Longitudinal speed of sound, Debye temperature and volume per atom for a set of crystals that contain phosphorus

Below are 12 crystals that contain phosphorus with their longitudinal speed of sound, Debye temperature and volume per atom. The values come from PET-OMat-S calculations run in UPET.

| crystal | longitudinal speed of sound (km/s) | elastic Debye temperature (K) | volume per atom (Å³) |
|---|---|---|---|
| B3P2N (Cmc2_1) | 11.97 | 1191.0 | 9.6 |
| Ga7As5P2 (R3m) | 4.96 | 337.8 | 22.9 |
| In2CdSnAsP3 (Cm) | 4.40 | 273.7 | 27.1 |
| GaIn4Bi2P3 (Imm2) | 3.47 | 191.8 | 30.2 |
| NiMoP2 (P-3m1) | 6.97 | 543.1 | 13.5 |
| NbP (I4_1md) | 7.12 | 536.3 | 16.2 |
| Li2InPTe (P4/mmm) | 3.73 | 226.4 | 22.0 |
| NaBiPI (R3m) | 3.06 | 182.8 | 30.1 |
| Cr2W2P3N (P3m1) | 5.82 | 473.9 | 12.6 |
| Nb2AsP (Imm2) | 6.49 | 471.5 | 17.0 |
| Y2AlGaP4 (Cm) | 4.27 | 214.5 | 25.8 |
| Ga4Sb3P (P-43m) | 4.23 | 268.8 | 27.6 |

Among these crystals, GaIn4Bi2P3 has the largest volume per atom (30.2 Å³) and B3P2N the smallest volume per atom (9.6 Å³). As a rule here, the Debye temperature is lower in crystals whose volume per atom is larger. Compare In2CdSnAsP3 with Li2InPTe. With 27.1 Å³ against 22.0 Å³, In2CdSnAsP3 has the larger volume per atom. Its Debye temperature, however, is higher, at 273.7 K against 226.4 K.